The values in the table below are the volume per atom, formation energy and density of 15 crystals that contain germanium, calculated with PET-OMat-S using UPET 0.3.1. Unlike the other columns, the mean atomic mass was not calculated but simply taken from the formula.

| crystal | structure | mean atomic mass (u) | volume per atom (Å³) | formation energy (eV/atom) | density (g/cm³) |
|---|---|---|---|---|---|
| Au2Ge | cubic Laves | 156 | 20.06 | 0.190 | 12.872 |
| GeSn2Pb | Pm | 129 | 34.95 | 0.142 | 6.143 |
| GeSn3 | P3m1 | 107 | 33.44 | 0.040 | 5.322 |
| Ge2Sn2Te3Se | P4/mmm | 106 | 28.85 | -0.189 | 6.075 |
| CdGeBiN | P3m1 | 102 | 24.27 | 0.352 | 6.978 |
| WSiGe | Cmcm | 95 | 14.52 | -0.098 | 10.844 |
| ZrTaSiGe | Pmn2_1 | 93 | 17.80 | -0.356 | 8.694 |
| Ca2AuGe | Amm2 | 87 | 25.15 | -0.666 | 5.774 |
| SiGeSn | P3m1 | 73 | 26.59 | 0.116 | 4.568 |
| Ga3Ge | Cu3Au type | 70 | 19.12 | 0.097 | 6.120 |
| LaMg2Ge2 | P-3m1 | 67 | 25.38 | -0.497 | 4.355 |
| Sr2Mn2SiGe | Pmm2 | 64 | 25.38 | -0.126 | 4.207 |
| Si4GeSn | Imm2 | 51 | 23.20 | 0.096 | 3.622 |
| BaSrAl7Ge | P4mm | 49 | 22.88 | -0.261 | 3.531 |
| Si3GeC2 | Imm2 | 30 | 13.56 | 0.104 | 3.691 |

The mean atomic mass follows the density fairly well, in the sense that crystals whose density is higher mostly have a higher mean atomic mass too. ZrTaSiGe and GeSn3 go against the trend. With a density of 8.694 g/cm³, ZrTaSiGe lies above GeSn3 at 5.322 g/cm³, while its mean atomic mass is lower, at 93 u against 107 u. GeSn3 is the less dense of the two even though its atoms are heavier, because they take up more room, 33.44 Å³ per atom against 17.80 Å³ for ZrTaSiGe. Since density is the mean atomic mass divided by the volume per atom, this accounts for it entirely. A similar density does not guarantee a similar mean atomic mass: GeSn2Pb and Ga3Ge have densities of 6.143 g/cm³ and 6.120 g/cm³ but mean atomic masses of 129 u and 70 u. No crystal in the table has a density above that of Au2Ge, which is 12.872 g/cm³, or below that of BaSrAl7Ge, which is 3.531 g/cm³.